The table lists the band gaps of 6 crystals of three elements, as calculated at the PBEsol0 level with the unnamed plane-wave code. The calculations were based on structures relaxed in advance with r2SCAN. The mean atomic mass was determined from the formula of each crystal, not from the calculations.

| crystal | structure | mean atomic mass (u) | band gap (eV) |
|---|---|---|---|
| ScNbO4 | P-4m2 | 34 | 4.036 |
| ZrTiO4 | Pmmn | 34 | 4.502 |
| VInO4 | Cmmm | 38 | 2.725 |
| ZrTiS4 | Pmmn | 45 | 2.104 |
| GaInN2 | Pmn2_1 | 53 | 2.030 |
| ZrTiSe4 | Pmmn | 76 | 1.450 |

The largest band gap in the table is found for ZrTiO4 (4.502 eV), and the smallest for ZrTiSe4 (1.450 eV). The band gap and the mean atomic mass are found to change in opposite directions in most cases.